# Table of band gaps for crystals of three elements

8 crystals of three elements were calculated with PBEsol+D3(BJ) in Quantum ESPRESSO 7.5. The table gives their band gaps. The crystal structures had been relaxed with LDA before these calculations. Mean atomic mass comes from the formula, not from the calculations.

```
crystal   structure  band gap (eV)  mean atomic mass (u)
MgZnO2         R-3m            2.8                 30.42
MgZnO2         P3m1            1.8                 30.42
MgZnO2           Cm            2.0                 30.42
SnSiO4        P-3m1            2.0                 35.13
Zn4CdSe5      I-4m2            1.1                 76.88
SiSnSe4       P-3m1            0.0                 77.11
Al3GaSb4      P-4m2            0.8                 79.71
Al3InSb4      P-4m2            1.0                 85.35
```

MgZnO2 (R-3m) has the largest band gap in the table, 2.8 eV, and SiSnSe4 the smallest, 0.0 eV. Where the band gap is larger, the mean atomic mass is usually lower. Counterexample: Al3InSb4, band gap 1.0 eV, mean atomic mass 85.35 u, against SiSnSe4, band gap 0.0 eV, mean atomic mass 77.11 u. The band gap is larger for Al3InSb4, the mean atomic mass higher. For the remaining entries the mean band gap is 0.7 eV, against 2.1 eV for the 4 that contain oxygen.